The table below lists the surface energy and mean nearest-neighbour distance of 10 films with (001) faces, calculated with MEAM in LAMMPS.

| crystal | crystal structure | film | surface energy (J/m²) | mean nearest-neighbour distance (Å) |
|---|---|---|---|---|
| Al4Ni3(001) | C2/m | 9.1 Å | 1.25 | 2.370 |
| TiN(001) | rock salt | 17.0 Å | 1.30 | 2.093 |
| CoCu2(001) | I4/mmm | 5.5 Å | 1.40 | 2.491 |
| CoCu3(001) | Cmcm | 3.5 Å | 1.46 | 2.430 |
| AlN(001) | rock salt | 12.2 Å | 1.58 | 2.045 |
| Ni2Cu3(001) | C2/m | 4.0 Å | 1.80 | 2.406 |
| Co(001) | fcc | 19.4 Å | 2.28 | 2.468 |
| Fe2Ni(001) | I4/mmm | 16.6 Å | 2.47 | 2.519 |
| Zr(001) | fcc | 11.2 Å | 2.54 | 3.089 |
| Pt2Mo(001) | Immm | 12.5 Å | 2.66 | 2.706 |

The surface energy and the mean nearest-neighbour distance broadly move together: crystals with a higher surface energy mostly show a larger mean nearest-neighbour distance. For Ni2Cu3(001) and CoCu2(001) the pattern is reversed: Ni2Cu3(001) has the higher surface energy (1.80 J/m² vs 1.40 J/m²) but the smaller mean nearest-neighbour distance (2.406 Å vs 2.491 Å). Another such case is AlN(001). Its surface energy is higher than that of Al4Ni3(001) (1.58 J/m² and 1.25 J/m² respectively), yet its mean nearest-neighbour distance is smaller (2.045 Å as opposed to 2.370 Å). The highest surface energy in the table belongs to Pt2Mo(001), at 2.66 J/m², and the lowest to Al4Ni3(001), at 1.25 J/m².